The table below lists the mean nearest-neighbour distances of 10 crystals of three elements, calculated with GFN1-xTB in tblite. Unlike the other columns, the mean atomic mass is not computed but simply read off from the formula.

\begin{tabular}{lrrr}
\hline
crystal & structure & mean atomic mass (u) & mean nearest-neighbour distance (Å) \\
\hline
Ga2InAs3 & Imm2 & 80 & 2.47 \\
Si4GeSn5 & R3m & 78 & 2.56 \\
Si5Sn2Pb & Pm & 73 & 2.47 \\
GaInP2 & Amm2 & 62 & 2.46 \\
TaMo3S8 & P-6m2 & 60 & 2.46 \\
Co3IrSi4 & R3 & 60 & 2.40 \\
Ga3InO6 & Cm & 42 & 1.90 \\
SiGe4C5 & Cm & 38 & 1.87 \\
B3As2N & P3m1 & 33 & 1.83 \\
AlB7P8 & Pmm2 & 22 & 1.89 \\
\hline
\end{tabular}

- Crystals with a larger mean nearest-neighbour distance mostly have a higher mean atomic mass as well.
- Si4GeSn5 does not fit this tendency. Its mean nearest-neighbour distance is larger than that of Ga2InAs3 (2.56 Å against 2.47 Å), yet its mean atomic mass is lower (78 u against 80 u).
- Si4GeSn5 has the largest mean nearest-neighbour distance in the table, at 2.56 Å, and B3As2N the smallest, at 1.83 Å.